Minimum direct gaps of crystals that contain aluminium

Calculated minimum direct gaps of 12 crystals that contain aluminium (HSE06, the unnamed code). Geometries come from a prior relaxation with PBEsol. The mean atomic mass is not calculated but follows from the formula.

| crystal | structure | mean atomic mass (u) | minimum direct gap (eV) |
|---|---|---|---|
| TaAlO4 | P-4m2 | 45.3 | 4.6 |
| TaAlO4 | Pbcn | 45.3 | 5.0 |
| AlGaIn4N6 | P3m1 | 53.3 | 1.3 |
| AlGaIn2N4 | P2_1 | 47.8 | 1.9 |
| TaAlPb2O6 | Pmm2 | 71.8 | 2.6 |
| Al6Sb3As2P | Pm | 59.0 | 1.2 |
| SrHfAl2O6 | P4/mmm | 41.6 | 4.3 |
| AlGaO3 | R-3 | 28.9 | 6.1 |
| Al5Ga3N8 | Pm | 28.5 | 4.6 |
| Al2Ga4SbAs5 | Pm | 69.1 | 1.1 |
| AlIn2Cu3O6 | C2/m | 45.3 | 2.9 |
| Al2GaInO6 | Cm | 33.5 | 4.8 |

At 6.1 eV, the minimum direct gap of AlGaO3 is the largest minimum direct gap in the table. At 1.1 eV, that of Al2Ga4SbAs5 is the smallest minimum direct gap. On the whole, the mean atomic mass is lower where the minimum direct gap is larger. The trend does not hold for TaAlO4 (Pbcn) and Al5Ga3N8. TaAlO4 (Pbcn) has the larger minimum direct gap, 5.0 eV against 4.6 eV, but its mean atomic mass is higher, 45.3 u against 28.5 u. Averaged over the 7 crystals that contain oxygen, the minimum direct gap is 4.3 eV. Over the others it is 2.0 eV.